### Calculated formation energy and c-axis product of resistivity and mean free path of crystals of two elements

Table 1 lists the formation energy and c-axis product of resistivity and mean free path of 12 crystals of two elements, calculated at the PBEsol level with VASP 6.6.1.

```
crystal,structure,formation energy (eV/atom),c-axis product of resistivity and mean free path (×10⁻¹⁶ Ω m²)
CaSi2,CdI2 type,-0.41,46.572
W3N2,R-3m,-0.06,34.183
V2Pd,P4/nmm,-0.19,20.853
TaPd,P4/nmm,-0.37,18.202
ZrCu,P4/nmm,-0.13,13.216
LaSi2,I4/mmm,-0.25,11.494
AlNi,P-3m1,-0.17,8.982
InAg5,P-62m,-0.05,8.861
TaW,P4/nmm,-0.08,7.651
TaGe3,I4/mmm,0.18,5.824
NiRu,P-3m1,0.10,5.186
IrRu,P4/mmm,-0.03,4.060
```

The formation energy ranges from -0.41 eV/atom for CaSi2 to 0.18 eV/atom for TaGe3. A larger c-axis product of resistivity and mean free path mostly goes together with a lower formation energy. One departure from this trend involves W3N2 and LaSi2: although the c-axis product of resistivity and mean free path of W3N2 is larger (34.183 ×10⁻¹⁶ Ω m² versus 11.494 ×10⁻¹⁶ Ω m²), its formation energy, -0.06 eV/atom, is higher than that of LaSi2, -0.25 eV/atom.